### Lattice parameter a, Young's modulus and Poisson's ratio of crystals with the antifluorite structure

The table below lists the lattice parameter a, Young's modulus and Poisson's ratio of 15 crystals with the antifluorite structure, all calculated with r2SCAN in GPAW 26.7.0.

```
crystal  a (Å)  Young's modulus (GPa)  Poisson's ratio
Ba2Si    8.023                  30.32           0.2769
Ca2Ge    7.183                  65.60           0.2149
Ca2Si    7.167                  66.80           0.2168
Mg2Sn    6.757                  87.26           0.1883
Li2Te    6.529                  47.21           0.2047
Cd2Ge    6.515                  39.36           0.3850
Mg2Ge    6.374                 114.52           0.1603
Rh2Bi    6.183                 100.22           0.3847
Ga2Au    6.108                  53.11           0.3988
Li2Se    6.007                  66.00           0.1837
Al2Pt    5.914                 118.45           0.3592
Al2Ir    5.861                 121.95           0.3656
Al2Ru    5.834                 118.33           0.3536
Al2Co    5.624                 143.63           0.3114
Be2Ge    5.374                 154.22           0.2405
```

There is a general tendency for the Young's modulus to decrease as the lattice parameter a increases, with some departures from it. A case that does not fit is the comparison of Mg2Sn (lattice parameter a 6.757 Å, Young's modulus 87.26 GPa) with Ga2Au (lattice parameter a 6.108 Å, Young's modulus 53.11 GPa), where the larger lattice parameter a is accompanied by a higher Young's modulus. A second departure is seen for Ca2Ge relative to Cd2Ge: the lattice parameter a of Ca2Ge is larger, 7.183 Å versus 6.515 Å, whereas its Young's modulus is higher, 65.60 GPa versus 39.36 GPa. The Young's modulus falls monotonically along Be2Ge 154.22 GPa, Mg2Ge 114.52 GPa, Ca2Ge 65.60 GPa, in which only one element changes down the group. Splitting the table by whether the crystals contain aluminium gives mean Young's moduli of 125.59 GPa for those 4 and 74.97 GPa for the rest. The highest Young's modulus in the table belongs to Be2Ge (154.22 GPa), and the lowest to Ba2Si (30.32 GPa).